Calculated layer spacing, minimum direct gap and mean nearest-neighbour distance of sheets that contain indium

Listed below are the calculated layer spacing, minimum direct gap and mean nearest-neighbour distance of 8 sheets that contain indium. All values come from LDA calculations carried out in SIESTA 5.4.2.

| crystal | form | layer spacing (Å) | minimum direct gap (eV) | mean nearest-neighbour distance (Å) |
|---|---|---|---|---|
| InTe | parallel, Te over a hollow | 8.58 | 1.1 | 2.78 |
| Ga2In2SeS3 | 2 layers | 7.88 | 1.6 | 2.39 |
| In2BrClO2 | 2 layers | 8.12 | 2.2 | 2.29 |
| In4Te2SeS | 2 layers | 8.44 | 1.0 | 2.65 |
| GaInS2 | 4 layers | 7.74 | 0.9 | 2.43 |
| GaInTeSe | 2 layers | 8.29 | 0.9 | 2.60 |
| GaIn3S4 | 2 layers | 7.81 | 1.5 | 2.44 |
| GaInSe2 | 4 layers | 8.01 | 0.6 | 2.55 |

The mean nearest-neighbour distance is largest for InTe, at 2.78 Å, and smallest for In2BrClO2, at 2.29 Å. In most cases, the crystals with a larger mean nearest-neighbour distance are also those with a larger layer spacing. An exception is found in GaIn3S4 and In2BrClO2: although the mean nearest-neighbour distance of GaIn3S4 is larger (2.44 Å against 2.29 Å), its layer spacing is smaller than that of In2BrClO2 (7.81 Å against 8.12 Å).